# Table of elastic constant C11, elastic constant C33 and mean nearest-neighbour distance for crystals of three elements

Here we collect calculated elastic constant C11, elastic constant C33 and mean nearest-neighbour distance for 8 crystals of three elements. The calculations used PET-OMat-S and were run in UPET. The mean atomic mass is included for reference. It is fixed by the formula, not computed.

```json
[
  {"crystal": "ZnIn2S4 (P-42m)", "C11 (GPa)": 60, "C33 (GPa)": 53.81, "mean atomic mass (u)": 60.47, "mean nearest-neighbour distance (Å)": 2.41},
  {"crystal": "Cu2IBr (R3m)", "C11 (GPa)": 63, "C33 (GPa)": 64.91, "mean atomic mass (u)": 83.47, "mean nearest-neighbour distance (Å)": 2.52},
  {"crystal": "CoNiTe2 (R-3m)", "C11 (GPa)": 113, "C33 (GPa)": 92.83, "mean atomic mass (u)": 93.21, "mean nearest-neighbour distance (Å)": 2.63},
  {"crystal": "Zn5Hg3Se8 (P3m1)", "C11 (GPa)": 75, "C33 (GPa)": 94.76, "mean atomic mass (u)": 97.53, "mean nearest-neighbour distance (Å)": 2.52},
  {"crystal": "CuRuSi2 (P4/mmm)", "C11 (GPa)": 250, "C33 (GPa)": 123.53, "mean atomic mass (u)": 55.20, "mean nearest-neighbour distance (Å)": 2.55},
  {"crystal": "Zn5SeS4 (R3m)", "C11 (GPa)": 113, "C33 (GPa)": 128.99, "mean atomic mass (u)": 53.41, "mean nearest-neighbour distance (Å)": 2.37},
  {"crystal": "Ir4SiGe (P-6m2)", "C11 (GPa)": 290, "C33 (GPa)": 357.53, "mean atomic mass (u)": 144.93, "mean nearest-neighbour distance (Å)": 2.54},
  {"crystal": "TaCrN2 (P-6)", "C11 (GPa)": 395, "C33 (GPa)": 496.68, "mean atomic mass (u)": 65.24, "mean nearest-neighbour distance (Å)": 1.99}
]
```

TaCrN2 has the highest elastic constant C33 in the table (496.68 GPa), and ZnIn2S4 the lowest (53.81 GPa). Crystals with a higher elastic constant C11 mostly have a higher elastic constant C33 as well, though this is a tendency and not a strict rule. CoNiTe2 and Zn5Hg3Se8 go against this trend. CoNiTe2 has the higher elastic constant C11 of the two (113 GPa against 75 GPa), yet its elastic constant C33 (92.83 GPa) is lower than that of Zn5Hg3Se8 (94.76 GPa).